Crystals that contain indium: minimum direct gaps

The 11 crystals that contain indium in the table below were treated with PBE in ABINIT 10.8.3, and their calculated minimum direct gaps are listed. The mean atomic mass is not a calculated quantity but follows directly from the chemical formula.

```
crystal     structure  mean atomic mass (u)  minimum direct gap (eV)
InAlSb2           R3m                  96.3                     0.17
GaInAg2S4         I-4                  66.1                     0.61
Al3In2N5         R-3m                  38.1                     2.11
Ga5InN6          P2/m                  45.6                     1.19
AlGaIn2S6       P-6m2                  51.9                     0.19
YSc2InN4          R3m                  43.7                     1.58
Sc2AlIn2N5       I4mm                  41.7                     0.57
LiInO2           R-3m                  38.4                     2.39
GaIn2P3          P3m1                  65.4                     0.43
Sc2GaInN4         R3m                  41.3                     1.21
YGa2InO6           R3                  43.9                     2.41
```

At 2.41 eV, the minimum direct gap of YGa2InO6 is the largest in the set. The smallest value, 0.17 eV, belongs to InAlSb2. Broadly speaking, the minimum direct gap and the mean atomic mass move in opposite directions: where the former is larger, the latter is usually lower. This tendency is not without exceptions. YGa2InO6 has a larger minimum direct gap than Sc2GaInN4 (2.41 eV against 1.21 eV), yet its mean atomic mass is higher (43.9 u against 41.3 u).